Computed c-axis Drude plasma energy, basal-plane product of resistivity and mean free path, density of states near the Fermi level and volume per atom for crystals of three elements

This table gives calculated values, not measured ones: the c-axis Drude plasma energy, basal-plane product of resistivity and mean free path, density of states near the Fermi level and volume per atom of 7 crystals of three elements, obtained with PBEsol in VASP.

```
crystal	structure	c-axis Drude plasma energy (eV)	basal-plane product of resistivity and mean free path (×10⁻¹⁶ Ω m²)	DOS within 0.2 eV of the Fermi level (states/eV per atom)	volume per atom (Å³)
LaRu2As2	I4/mmm	5.24	31.5	0.49	18.28
LuIr2Si2	I4/mmm	5.54	19.9	0.33	15.86
KCo2Se2	I4/mmm	2.09	12.5	0.79	18.90
TiNbSi2	R-3m	3.10	12.4	0.59	16.23
In4AuPd	P4/mmm	7.21	10.5	0.33	22.30
CuAuSn	R-3m	6.06	9.4	0.34	18.72
NiCuSn2	P-3m1	5.87	8.4	0.39	17.46
```

Crystals with a higher c-axis Drude plasma energy mostly have a lower density of states near the Fermi level. CuAuSn departs from this tendency: its c-axis Drude plasma energy is higher than that of LuIr2Si2 (6.06 eV against 5.54 eV), yet its density of states near the Fermi level is higher (0.34 states/eV per atom against 0.33 states/eV per atom).